### Values of formation energy and volume per atom across crystals of space group R3

The table lists the formation energy and volume per atom of 8 crystals of space group R3, calculated with PBE in CP2K.

| crystal | formation energy (eV/atom) | volume per atom (Å³) |
|---|---|---|
| Os4GeSn3 | 0.568 | 17.486 |
| Zr3Nb3SnSb | -0.239 | 20.723 |
| Al4Ni3Pt | -0.734 | 13.064 |
| Zn2GePbO6 | -1.182 | 11.514 |
| GaIn3O6 | -1.552 | 12.540 |
| TiAlRuBiO6 | -1.843 | 11.547 |
| ScGaIn2O6 | -2.034 | 12.215 |
| Sc2AlInO6 | -2.833 | 11.344 |

The highest formation energy belongs to Os4GeSn3 (0.568 eV/atom), the lowest to Sc2AlInO6 (-2.833 eV/atom). Crystals with a higher formation energy tend to have a larger volume per atom as well. Compared with ScGaIn2O6, Zn2GePbO6 has a higher formation energy, -1.182 eV/atom against -2.034 eV/atom, and nevertheless a smaller volume per atom, 11.514 Å³ against 12.215 Å³. The 5 crystals that contain oxygen have a mean formation energy of -1.889 eV/atom, the others one of -0.135 eV/atom.